Calculated effective electron mass and mean nearest-neighbour distance of single layers that contain selenium

We calculated the effective electron mass and mean nearest-neighbour distance of 6 single layers that contain selenium with LDA. The calculations were run in GPAW. The results are in the table.

```json
[
  {"crystal": "Al2SeS", "electron mass (mₑ)": 0.472, "mean nearest-neighbour distance (Å)": 2.36},
  {"crystal": "InSe", "electron mass (mₑ)": 0.165, "mean nearest-neighbour distance (Å)": 2.61},
  {"crystal": "In2Se3", "electron mass (mₑ)": 0.173, "mean nearest-neighbour distance (Å)": 2.67},
  {"crystal": "Sb2Se3", "electron mass (mₑ)": 0.126, "mean nearest-neighbour distance (Å)": 2.80},
  {"crystal": "Bi2Se3", "electron mass (mₑ)": 0.149, "mean nearest-neighbour distance (Å)": 2.86},
  {"crystal": "Sb2TeSe2", "electron mass (mₑ)": 0.103, "mean nearest-neighbour distance (Å)": 2.87}
]
```

Of all the crystals, Sb2TeSe2 has the largest mean nearest-neighbour distance (2.87 Å). Al2SeS has the smallest mean nearest-neighbour distance (2.36 Å). Crystals with a larger effective electron mass mostly have a smaller mean nearest-neighbour distance. This is a trend, not a strict rule. The trend does not hold for In2Se3 and InSe. In2Se3 has an effective electron mass of 0.173 mₑ and InSe one of 0.165 mₑ. Still, the mean nearest-neighbour distance of In2Se3 is larger: 2.67 Å against 2.61 Å.